Maximum atomic spin moment and gap between filled and empty levels of point defects in crystals that contain oxygen from calculation

Calculations with AM05 in SIESTA supply the maximum atomic spin moment and gap between filled and empty levels of the 9 point defects in crystals that contain oxygen gathered in the following table. The structures used here had been relaxed beforehand with r2SCAN.

| crystal | crystal structure | defect | max. spin moment of an atom (μB) | gap between filled and empty levels (eV) |
|---|---|---|---|---|
| Si2N2O | Cmc2_1 | Si vacancy, cell of 29 atoms | 0.9 | 0.19 |
| SrSnO3 | R-3 | In-doped, cell of 30 atoms | 0.2 | 0.00 |
| WMoO6 | P4cc | N-doped, cell of 32 atoms | 0.6 | 0.00 |
| SnSiO4 | C222_1 | Sb-doped, cell of 24 atoms | 0.3 | 0.41 |
| Mg2ZnO3 | P-6m2 | Au-doped, cell of 48 atoms | 0.4 | 0.29 |
| MgO | rock salt | H interstitial, cell of 33 atoms | 0.5 | 0.86 |
| MgZnSiO4 | Cm | Ga-doped, cell of 28 atoms | 0.6 | 0.00 |
| Al5HO8 | P6_3mc | Zn-doped, cell of 28 atoms | 0.2 | 0.00 |
| MgNiO2 | R-3m | H interstitial, cell of 29 atoms | 1.5 | 0.33 |

Averaged over the 4 crystals that contain magnesium, the gap between filled and empty levels comes to 0.37 eV, while the others average 0.12 eV. Here the gap between filled and empty levels and the maximum atomic spin moment appear to vary independently of each other.